I ran PBEsol calculations in VASP 6.6.1 for 15 films with (0001) faces. The table gives their band gap, electron affinity and ionisation energy.

```
crystal,crystal structure,film,band gap (eV),electron affinity (eV),ionisation energy (eV)
Ge4H(0001),–,"13 Å, H-capped, H at the surface",0.2,4.1,4.31
K3Sb(0001),P6_3/mmc,21.4 Å,0.5,1.9,2.38
Si4F(0001),–,"13 Å, H-capped, F at the surface",0.5,6.0,6.46
GdCl3(0001),P6_3/m,4.0 Å,2.8,5.3,8.15
Ge(0001),P6_3/mmc,"6.7 Å, H-capped",0.5,4.0,4.46
La2O3(0001),P-3m1,12.1 Å,4.0,1.5,5.55
LiNbO3(0001),R-3,9.5 Å,4.0,2.8,6.79
SnO2(0001),P3_121,12.5 Å,1.5,5.8,7.30
C(0001),P6_3/mmc,"14.6 Å, H-capped",2.4,0.8,3.12
Sb(0001),R-3m,3.7 Å,0.9,4.2,5.11
Y2O3(0001),P-3m1,5.8 Å,3.9,2.5,6.41
GeO2(0001),P3_221,11.4 Å,3.5,4.8,8.32
YbMg2Sb2(0001),P-3m1,22.2 Å,0.9,2.9,3.80
SiO2(0001),P3_221,5.4 Å,3.5,4.8,8.27
Li3Bi(0001),P6_3/mmc,8.5 Å,0.9,2.1,3.03
```

Crystals with a larger electron affinity mostly have a higher ionisation energy as well. It is a tendency, not a strict rule. Ge4H(0001) and Y2O3(0001) go against this. Ge4H(0001) has the larger electron affinity, 4.1 eV against 2.5 eV. Yet its ionisation energy is lower, 4.31 eV against 6.41 eV. The electron affinity of Si4F(0001) is the largest here, 6.0 eV. The electron affinity of C(0001) is the smallest, 0.8 eV.